Table of volumes per atom for crystals of two elements

We calculate the volumes per atom of 9 crystals of two elements with PBEsol+D4, using GPAW, and collect the results in the table below. You do not need a calculation for the mean atomic mass, since the formula already gives it.

```
crystal  structure  volume per atom (Å³)  mean atomic mass (u)
CrB2        P6/mmm                   7.4                 24.54
AlIr     CsCl type                  13.2                109.60
Ti3Si        Fm-3m                  14.8                 42.92
AlCu     CsCl type                  12.7                 45.26
MgS3          Pmm2                  17.7                 30.12
CaCl2       rutile                  27.3                 36.99
TiAl3         Pmm2                  15.6                 32.20
CoSi2     fluorite                  12.4                 38.37
MnRh     CsCl type                  13.2                 78.92
```

The volume per atom and the mean atomic mass show no clear relation in this table.